**Calculated density, degree of spin polarisation near the Fermi level and density of states near the Fermi level of crystals of space group P3m1**

Here we present density, degree of spin polarisation near the Fermi level and density of states near the Fermi level for 7 crystals of space group P3m1, all calculated with PBE+D3(BJ) in VASP.

```
crystal	density (g/cm³)	degree of spin polarisation (%)	DOS within 0.2 eV of the Fermi level (states/eV per atom)
VWTe2Se2	8.3	35.5	0.27
HfVPtSe6	7.8	65.1	0.33
TiPt2Te5Se	8.8	55.1	0.42
V2Te3Se	6.9	29.3	0.46
Zr2VTe3Se3	6.4	43.8	0.47
V2TeSe3	6.5	1.5	0.59
TaReTeSe3	9.4	3.1	0.83
```

As a general tendency, the degree of spin polarisation near the Fermi level is lower in crystals whose density of states near the Fermi level is higher. The trend does not hold for TiPt2Te5Se and VWTe2Se2. Although TiPt2Te5Se has the higher density of states near the Fermi level (0.42 states/eV per atom versus 0.27 states/eV per atom), its degree of spin polarisation near the Fermi level of 55.1 % is higher than the 35.5 % of VWTe2Se2. TaReTeSe3 shows the highest density of states near the Fermi level in the table, at 0.83 states/eV per atom, while VWTe2Se2 shows the lowest, at 0.27 states/eV per atom.